## Computed maximum zone-centre phonon frequency without LO shift and Young's modulus for crystals of three elements

This table holds maximum zone-centre phonon frequency without LO shift and Young's modulus for 9 crystals of three elements. The calculations used PET-OMat-S as implemented in UPET.

```
crystal,"max. phonon at Γ, no LO shift (cm⁻¹)",Young's modulus (GPa)
Fe6RuGe (P4/mmm),285.0,178.29
Co2PdPt (Cmmm),240.8,222.38
Ti5Ta3Si8 (Pmm2),403.8,137.20
HfNiSi2 (Pmn2_1),398.1,146.62
Al4InSb5 (Cm),305.9,63.64
ErTiC4 (Pmmm),1023.4,275.93
Ge2PbC3 (P3m1),713.1,229.14
TiMo2N3 (P-3m1),567.7,478.75
InAuTe2 (P3m1),159.0,24.30
```

The maximum zone-centre phonon frequency without LO shift is highest for ErTiC4, with 1023.4 cm⁻¹, and lowest for InAuTe2, with 159.0 cm⁻¹. The Young's modulus and the maximum zone-centre phonon frequency without LO shift mostly go together: a higher Young's modulus usually means a higher maximum zone-centre phonon frequency without LO shift. Compare Co2PdPt and Ti5Ta3Si8. Co2PdPt has a higher Young's modulus (222.38 GPa, against 137.20 GPa for Ti5Ta3Si8), but a lower maximum zone-centre phonon frequency without LO shift (240.8 cm⁻¹, against 403.8 cm⁻¹). Of the crystals, 3 contain titanium. Their mean maximum zone-centre phonon frequency without LO shift is 665.0 cm⁻¹, against 350.3 cm⁻¹ for the others.